### Crystals that contain selenium: minimum direct gaps

The table below lists the minimum direct gaps of 10 crystals that contain selenium, calculated with HSE06 in VASP 6.6.1. The crystal structures used here had been relaxed beforehand with rVV10. The mean atomic mass in the table is not a result of the calculations but follows directly from the formula.

| crystal | minimum direct gap (eV) | mean atomic mass (u) |
|---|---|---|
| GeSb2Te2Se2 (R3m) | 0.5 | 104.2 |
| HfIn2Se3 (P2_1/m) | 0.7 | 107.5 |
| Pb2SeS (P4/nmm) | 0.9 | 131.4 |
| Pb4TeSeS2 (Pm) | 1.1 | 137.4 |
| W4Te7Se (Pm) | 1.2 | 142.3 |
| Sc2Ge2Se5 (P-3m1) | 1.3 | 70.0 |
| GeSe (Pnma) | 1.5 | 75.8 |
| W3MoSe8 (P-6m2) | 1.5 | 106.6 |
| WSe2 (P6_3/mmc) | 1.9 | 113.9 |
| ZnPbSe2 (P3m1) | 2.0 | 107.6 |

For these crystals, knowing the minimum direct gap tells us little about the mean atomic mass, since the two are not clearly related here. The minimum direct gap ranges from 0.5 eV for GeSb2Te2Se2 up to 2.0 eV for ZnPbSe2. For the 3 crystals that contain tellurium, the mean minimum direct gap is 0.9 eV, and for all the others it is 1.4 eV.